For 18 point defects in crystals that contain chromium I calculated the density of states near the Fermi level and maximum atomic spin moment with PBEsol in Quantum ESPRESSO 7.5. The results are in the table that follows.

| crystal | crystal structure | defect | DOS within 0.4 eV of the Fermi level (states/eV per atom) | max. spin moment of an atom (μB) |
|---|---|---|---|---|
| Cr2CuS4 | spinel | Li-doped, cell of 28 atoms | 0.442 | 2.430 |
| Nb3CrS6 | P6_322 | N interstitial, cell of 41 atoms | 0.290 | 2.295 |
| Cr3WO8 | Cmmm | O vacancy (site 1 of 3), cell of 23 atoms | 0.323 | 2.244 |
| TaCrO4 | Cmmm | Cr-on-Ta antisite, cell of 24 atoms | 0.228 | 2.155 |
| TiCrN2 | P4/mmm | Co-doped, cell of 32 atoms | 0.450 | 2.120 |
| Hf4CrN5 | I4/m | C-doped, cell of 30 atoms | 0.380 | 2.022 |
| CrCo2Si | Heusler | Nb-doped, cell of 32 atoms | 0.687 | 1.986 |
| TaCrC2 | R-3m | 14.3% Mn | 0.547 | 1.932 |
| Ti3CrN4 | Pm-3m | Bi-doped, cell of 32 atoms | 0.364 | 1.910 |
| Ti2CrCN2 | P-3m1 | O-doped, cell of 24 atoms | 0.418 | 1.907 |
| Ti2CrN3 | P-3m1 | N vacancy (next to 3 Cr and 3 Ti), cell of 23 atoms | 0.532 | 1.824 |
| CrN | rock salt | Zr-doped, cell of 32 atoms | 0.914 | 1.784 |
| CrO2 | rutile | 12.5% Fe | 0.478 | 1.672 |
| MnCrB2 | Amm2 | Mn-on-Cr antisite, cell of 24 atoms | 0.760 | 1.509 |
| Cr2WP3 | P-6m2 | Fe-doped, cell of 24 atoms | 0.557 | 1.227 |
| CrW2MoN4 | Cm | C-doped, cell of 24 atoms | 0.565 | 0.776 |
| CrSi | P2_13 | H interstitial, cell of 33 atoms | 0.956 | 0.130 |
| CrMoN2 | Pmm2 | Cr-on-Mo antisite, cell of 32 atoms | 0.655 | 0.002 |

Density of states near the Fermi level and maximum atomic spin moment broadly move in opposite directions. Most crystals with a higher density of states near the Fermi level have a smaller maximum atomic spin moment. An example against the trend: Nb-doped CrCo2Si has a higher density of states near the Fermi level than CrO2 with 12.5% Fe, 0.687 states/eV per atom compared with 0.478 states/eV per atom, and still a larger maximum atomic spin moment, 1.986 μB compared with 1.672 μB. Averaged over the 3 crystals that contain oxygen, the density of states near the Fermi level is 0.343 states/eV per atom, against 0.568 states/eV per atom for the rest. The H interstitial in CrSi has the highest density of states near the Fermi level in the table, at 0.956 states/eV per atom, and the Cr-on-Ta antisite in TaCrO4 the lowest density of states near the Fermi level, at 0.228 states/eV per atom.